### Crystals of three elements: net spin moment per atom outside the frozen 4f shells and formation energy

This table contains calculated values of net spin moment per atom outside the frozen 4f shells and formation energy for 7 crystals of three elements. The calculations used PBE and were carried out in VASP 6.6.1.

| crystal | structure | net moment per atom, without frozen 4f (μB) | formation energy (eV/atom) |
|---|---|---|---|
| Tb2Fe17C2 | C2/m | 1.694 | −0.060 |
| LaSmMn10 | Immm | 0.619 | 0.181 |
| DyCo12B6 | R-3m | 0.369 | −0.352 |
| Ho4Fe4Si7 | I4/mmm | 0.139 | −0.615 |
| Tm12Fe2Pb3 | I4/mmm | 0.111 | −0.229 |
| Tb6GaNi2 | Immm | 0.000 | −0.352 |
| DyNiSn | Pnma | 0.000 | −0.675 |

- The data show a tendency for a larger net spin moment per atom outside the frozen 4f shells to go with a higher formation energy.
- The tendency does not hold for DyCo12B6 compared with Tm12Fe2Pb3. Although the net spin moment per atom outside the frozen 4f shells of DyCo12B6 is larger (0.369 μB against 0.111 μB), its formation energy, −0.352 eV/atom, is lower than the −0.229 eV/atom of Tm12Fe2Pb3.
- The largest value of formation energy is found for LaSmMn10, the smallest for DyNiSn. The two values are 0.181 eV/atom and −0.675 eV/atom.